We begin with a table of 10 crystals of three elements and their densities of states near the Fermi level. The values come from calculations with LDA, carried out in FLEUR. The crystal structures were relaxed beforehand with PBEsol, a different method from the one used for these values. The column with the mean atomic mass is not calculated. Its values follow from the formula of each crystal.

| crystal | DOS within 0.2 eV of the Fermi level (states/eV per atom) | mean atomic mass (u) |
|---|---|---|
| ZrHfSi2 (P2_1/m) | 0.249 | 81.5 |
| Cd2TeS (P4/mmm) | 0.266 | 96.1 |
| LaNi2P2 (I4/mmm) | 0.366 | 63.6 |
| TiNbN2 (P4/nmm) | 0.437 | 42.2 |
| CdNi3P (Pm-3m) | 0.445 | 63.9 |
| ZrTaSi2 (P2_1/m) | 0.463 | 82.1 |
| TlSb2P3 (P-6m2) | 0.569 | 90.1 |
| BaNi2P2 (I4/mmm) | 0.727 | 63.3 |
| Fe2SeS (P-6m2) | 1.009 | 55.7 |
| NdIr3B2 (P6/mmm) | 1.925 | 123.8 |

Knowing the density of states near the Fermi level of a crystal here tells us little about its mean atomic mass. The density of states near the Fermi level of NdIr3B2, 1.925 states/eV per atom, is the highest in the table, while that of ZrHfSi2, 0.249 states/eV per atom, is the lowest.